Here are calculated values for 17 crystals that contain silver, covering longitudinal speed of sound, elastic constant C44 and elastic constant C13, obtained with PBEsol using VASP.

```
crystal                 longitudinal speed of sound (km/s)  C44 (GPa)  C13 (GPa)
LiAgCl2 (R3m)                                         3.17       4.65         25
Cu3AgO2 (R-3m)                                        3.94       6.16         85
Cs2TiAg2Te4 (P4_2/mcm)                                2.60      12.40         16
Li3Ag (P6_3/mmc)                                      3.76      13.46         14
ScGaAg2S4 (I-42m)                                     4.42      14.19         62
AlAgHg2Te4 (I-42m)                                    3.14      22.36         39
InAgS2 (I-42d)                                        4.12      23.08         57
AlAgTe2 (I-42d)                                       3.69      23.80         43
InAgSn (P3m1)                                         3.14      28.40         55
TiAlAg (P3m1)                                         5.10      30.11         67
AlCuAg2 (P3m1)                                        4.49      38.28         84
NiCu2Ag (P-3m1)                                       4.91      42.26        100
GaCoAgAu (P4mm)                                       4.04      62.25        135
LaAg3B2 (P6/mmm)                                      4.85      76.82        106
TiAl2Ag (P4/mmm)                                      5.79      78.90        104
Ni4CuAgSn2 (P4/mmm)                                   4.66      95.97        160
Co2AgW (P4/mmm)                                       4.96     105.64        247
```

As a rough rule in this table, the longitudinal speed of sound is higher for crystals whose elastic constant C13 is higher, although not every pair follows it. This does not hold for GaCoAgAu and TiAlAg: the elastic constant C13 of GaCoAgAu is higher (135 GPa compared with 67 GPa), but its longitudinal speed of sound is lower, 4.04 km/s against 5.10 km/s. Averaged over the 3 entries that contain tellurium, the longitudinal speed of sound is 3.14 km/s, while the remaining crystals average 4.38 km/s.

Calculations like these do not tell us whether all of these crystals can actually be made, and some of them exist only on paper.